Calculations with PBE, performed in Quantum ESPRESSO 7.5, provide the formation energy and density of states near the Fermi level of the 11 crystals that contain nickel shown below. Unlike the other columns, the mean atomic mass is derived from the formula rather than from the calculations.

| crystal | structure | formation energy (eV/atom) | DOS within 0.2 eV of the Fermi level (states/eV per atom) | mean atomic mass (u) |
|---|---|---|---|---|
| V2Ni | antifluorite | 0.4630 | 1.93 | 53.5 |
| NiCu7 | Im-3m | 0.0426 | 0.43 | 62.9 |
| Co2NiSi6 | P-3m1 | -0.4533 | 0.23 | 38.3 |
| NiPt3Si4 | Pm | -0.6248 | 0.29 | 94.5 |
| NiAg2Ru | R3m | 0.2662 | 1.03 | 93.9 |
| MgNi3Si | Pm-3m | 0.0237 | 0.59 | 45.7 |
| FeCo2Ni | I4/mmm | -0.0064 | 0.96 | 58.1 |
| LaNiAg | P-62m | -0.2789 | 0.57 | 101.8 |
| Al3CoNiRu | P4mm | -0.6217 | 0.41 | 49.9 |
| Co2NiPt3 | P-3m1 | 0.0506 | 1.49 | 127.0 |
| Ni2Cu4Pt | R3m | 0.0000 | 0.68 | 81.0 |

As a rule, though with some exceptions, the density of states near the Fermi level is higher for crystals whose formation energy is higher. Compared with FeCo2Ni, NiCu7 has a higher formation energy (0.0426 eV/atom versus -0.0064 eV/atom) but a lower density of states near the Fermi level (0.43 states/eV per atom versus 0.96 states/eV per atom), contrary to the general pattern. The 3 crystals that contain silicon have a mean formation energy of -0.3515 eV/atom, compared with -0.0106 eV/atom for the rest.